# A table of heat capacity at 300 K, shear modulus and bulk modulus for crystals of three elements

We worked through 16 crystals of three elements in VASP 6.6.1, computing the heat capacity at 300 K, shear modulus and bulk modulus of each with PBEsol, and the results went into the table below.

```
crystal	structure	isobaric heat capacity at 300 K (J/(K·mol of atoms))	shear modulus (GPa)	bulk modulus (GPa)
HfTi2B6	R-3m	15.1	260.19	262.8
NbAlFe2	Heusler	22.1	135.44	228.8
NbGaFe2	Heusler	22.9	122.80	236.7
Ti4Fe3Re	Im-3m	23.0	105.02	216.2
TaSiBi	P4/nmm	23.6	82.17	128.2
Ti4Al3Cu	I4/mmm	23.4	62.26	124.3
LiCu2Si	Heusler	22.5	61.81	118.0
ScAuSn	half-Heusler	24.1	49.22	101.9
Al2AsP	I-42d	21.4	42.51	79.4
SrAgP	P6_3/mmc	24.2	39.85	63.5
Zn2BeSe3	I-4m2	22.7	34.16	69.5
AlIn4As5	I-4m2	23.5	28.17	58.2
In4BiP3	P-43m	23.3	25.23	55.6
Cd2TeS	Cm	23.9	14.32	48.7
Cs2RbCl3	P-3m1	27.2	10.58	19.1
KAu3Se2	P-3m1	25.1	7.62	17.6
```

Of all the crystals, Cs2RbCl3 had the highest heat capacity at 300 K, 27.2 J/(K·mol of atoms), and HfTi2B6 had the lowest heat capacity at 300 K, 15.1 J/(K·mol of atoms). There was a rough trend the other way round: a higher bulk modulus tended to come with a lower heat capacity at 300 K. Ti4Fe3Re and Al2AsP were among the cases that broke the trend. With 216.2 GPa, Ti4Fe3Re had a bulk modulus that was higher than the 79.4 GPa of Al2AsP, and still its heat capacity at 300 K of 23.0 J/(K·mol of atoms) was higher than the 21.4 J/(K·mol of atoms) of Al2AsP. When we split the table, the 3 crystals that contain titanium averaged a heat capacity at 300 K of 20.5 J/(K·mol of atoms) and the rest one of 23.6 J/(K·mol of atoms).